**Formation energy and volume per atom for a set of crystals that contain erbium**

The table below gives formation energy and volume per atom for 10 crystals that contain erbium, calculated with PBE using VASP 6.6.1. The column with the mean atomic mass was not calculated. It is simply worked out from the chemical formula.

| crystal | structure | formation energy (eV/atom) | volume per atom (Å³) | mean atomic mass (u) |
|---|---|---|---|---|
| KErCoS3 | Cmcm | −1.554 | 24.14 | 60.25 |
| Li7Er2V3 | P2/m | 0.401 | 19.80 | 44.66 |
| Er2Mn2Ge3 | Cmcm | −0.502 | 18.23 | 94.61 |
| ErMn6Ge2Sn4 | P6/mmm | −0.208 | 16.51 | 85.92 |
| ErNiRuSi2 | I-4m2 | −0.827 | 15.82 | 76.64 |
| Er4Fe5Co3 | P-6m2 | −0.156 | 15.55 | 93.76 |
| Er4Ni2C5 | Pmm2 | −0.396 | 13.79 | 76.95 |
| ErNi3P2 | P6/mmm | −0.747 | 13.49 | 67.55 |
| ErNbO4 | Cmmm | −2.972 | 13.41 | 54.03 |
| Er2Ti2Ni15 | R-3m | −0.322 | 12.82 | 68.98 |

Within this set, there is no clear link between volume per atom and formation energy. The largest volume per atom here is that of KErCoS3, 24.14 Å³, and the smallest is that of Er2Ti2Ni15, 12.82 Å³.

Volumes calculated with PBE tend to be a little larger than measured, which makes the densities slightly too low. Keep in mind that these calculations say nothing about whether each crystal can be made. Some have never been made and exist only on paper.